Calculated values of Debye temperature, longitudinal speed of sound and elastic constant C13: crystals of space group P-31m

The table lists the Debye temperature, longitudinal speed of sound and elastic constant C13 of 8 crystals of space group P-31m, calculated with SevenNet-l3i5 in SevenNet 0.13.0.

| crystal | elastic Debye temperature (K) | longitudinal speed of sound (km/s) | C13 (GPa) |
|---|---|---|---|
| Ag2Au7 | 120.58 | 3.0 | 109 |
| Y6O | 142.93 | 3.1 | 27 |
| Zr10AlIn6Sn | 230.64 | 4.3 | 67 |
| Ag2Pd7 | 269.67 | 4.4 | 103 |
| SrBi2O6 | 280.97 | 4.0 | 39 |
| Zr10AlSi6Sn | 339.67 | 5.5 | 74 |
| SrSb2O6 | 391.42 | 5.3 | 45 |
| Sc6O | 433.20 | 7.6 | 107 |

No clear trend links the longitudinal speed of sound to the elastic constant C13 among these crystals.